## The lattice parameter c and maximum zone-centre phonon frequency without LO shift of crystals of space group P6/mmm that contain iridium

The table below lists the lattice parameter c and maximum zone-centre phonon frequency without LO shift of 9 crystals of space group P6/mmm that contain iridium, all calculated with PBEsol in the unnamed code.

| crystal | c (Å) | max. phonon at Γ, no LO shift (cm⁻¹) |
|---|---|---|
| LaIr3Si2 | 3.67 | 437 |
| LaIr3Ge2 | 3.80 | 272 |
| SrGa2Ir3 | 3.92 | 274 |
| GaIr3Ge2 | 3.92 | 277 |
| LaIr3Pb2 | 4.27 | 196 |
| LaIr5 | 4.29 | 196 |
| YIr5 | 4.30 | 222 |
| CeIr5 | 4.32 | 226 |
| ThIr5 | 4.32 | 218 |

As a loose trend, the lattice parameter c is smaller in those crystals whose maximum zone-centre phonon frequency without LO shift is higher. One pair that breaks the pattern is CeIr5 and LaIr3Pb2. Although CeIr5 has a higher maximum zone-centre phonon frequency without LO shift (226 cm⁻¹, compared with 196 cm⁻¹ for LaIr3Pb2), its lattice parameter c is larger (4.32 Å, compared with 4.27 Å).